## Crystals that contain ruthenium: density of states near the Fermi level and mean nearest-neighbour distance

Here we compare 14 crystals that contain ruthenium. For each, the table gives the density of states near the Fermi level and mean nearest-neighbour distance. These were calculated with MS2, using VASP 6.6.1.

| crystal | structure | DOS within 0.2 eV of the Fermi level (states/eV per atom) | mean nearest-neighbour distance (Å) |
|---|---|---|---|
| LiIn2Ru | Heusler | 0.49 | 2.7834 |
| Ni2Ru | Amm2 | 1.34 | 2.4909 |
| Al2CoRu | I4/mmm | 0.31 | 2.5126 |
| CoRuSiGe | P4mm | 0.24 | 2.4752 |
| TiRu | CsCl type | 0.24 | 2.6558 |
| ThRu2Pb2 | I4/mmm | 0.49 | 2.7836 |
| ThRu2Sn2 | I4/mmm | 0.46 | 2.7377 |
| ZrPtRuSi2 | I-4m2 | 0.36 | 2.4668 |
| Ir2Ru | Amm2 | 0.99 | 2.6704 |
| AlRu | CsCl type | 0.78 | 2.5797 |
| ThRu2Ge2 | I4/mmm | 0.45 | 2.5993 |
| AlRu3W2 | P4/mmm | 0.78 | 2.6209 |
| SrRuS3 | cubic perovskite | 0.58 | 2.5606 |
| IrRu5WMo | Amm2 | 0.78 | 2.6638 |

The mean nearest-neighbour distance and the density of states near the Fermi level show no clear relation in this table. The series ThRu2Ge2 2.5993 Å, ThRu2Sn2 2.7377 Å, ThRu2Pb2 2.7836 Å replaces one element by the next one down its group. The mean nearest-neighbour distance goes up every time. TiRu and IrRu5WMo are a useful pair. They share nearly the same mean nearest-neighbour distance (2.6558 Å and 2.6638 Å). Yet their density of states near the Fermi level is clearly different (0.24 states/eV per atom and 0.78 states/eV per atom). The range of the mean nearest-neighbour distance runs from 2.4668 Å for ZrPtRuSi2 to 2.7836 Å for ThRu2Pb2.